# Minimum direct gaps in a set of crystals that contain hafnium

This table collects RPBE results for the minimum direct gaps of 9 crystals that contain hafnium. I performed the calculations with ABINIT. The geometries come from an earlier relaxation with PBEsol, not from the method used for the properties. I list the mean atomic mass for reference. It follows from the chemical formula rather than from the calculations.

```
crystal,minimum direct gap (eV),mean atomic mass (u)
HfO2 (fluorite),4.062,70.2
Sr2ZrHfO6 (Amm2),4.014,54.1
Zr2HfO6 (Immm),3.746,50.8
Sr2HfSnO6 (P4/mmm),3.224,56.8
Sr2HfTiO6 (Amm2),3.052,49.8
Hf3TiO8 (P-4m2),2.402,59.3
HfGe3O8 (C2/m),2.141,43.7
HfSn3O8 (Pmmm),1.123,55.2
ZrHf2TiS8 (I-42m),0.799,62.7
```

The minimum direct gap ranges from 0.799 eV for ZrHf2TiS8 to 4.062 eV for HfO2. In these data, knowing the mean atomic mass of a crystal says little about its minimum direct gap. The 3 crystals that contain strontium have a mean minimum direct gap of 3.430 eV, against 2.379 eV for the rest.